# Table of density, volume per atom and product of resistivity and mean free path for crystals of three elements

The table below lists the density, volume per atom and product of resistivity and mean free path of 9 crystals of three elements, calculated with PBEsol in VASP.

| crystal | density (g/cm³) | volume per atom (Å³) | resistivity × mean free path (×10⁻¹⁶ Ω m²) |
|---|---|---|---|
| In4CuAu (P4/mmm) | 9.121 | 21.8 | 10.89 |
| InCuSn (R-3m) | 7.815 | 21.0 | 10.32 |
| CaAl2Si2 (P-3m1) | 2.417 | 20.6 | 49.76 |
| LaSc2S3 (Immm) | 4.581 | 19.6 | 11.01 |
| TiMoSi (I4_1md) | 6.021 | 15.8 | 19.63 |
| Nb2GaC (R-3m) | 7.769 | 14.3 | 11.78 |
| Cu4PdSn (F-43m) | 9.848 | 13.5 | 9.09 |
| Sc2HfN3 (Immm) | 7.678 | 11.2 | 13.60 |
| NbWC2 (Pmm2) | 11.564 | 10.8 | 8.55 |

The largest product of resistivity and mean free path belongs to CaAl2Si2 (49.76 ×10⁻¹⁶ Ω m²), the smallest to NbWC2 (8.55 ×10⁻¹⁶ Ω m²). As a rule, though with some exceptions, the product of resistivity and mean free path is smaller for crystals whose density is higher. Against this tendency, the product of resistivity and mean free path of Sc2HfN3 is larger than that of LaSc2S3, 13.60 ×10⁻¹⁶ Ω m² as opposed to 11.01 ×10⁻¹⁶ Ω m², even though Sc2HfN3 has the higher density of the two (7.678 g/cm³ as opposed to 4.581 g/cm³).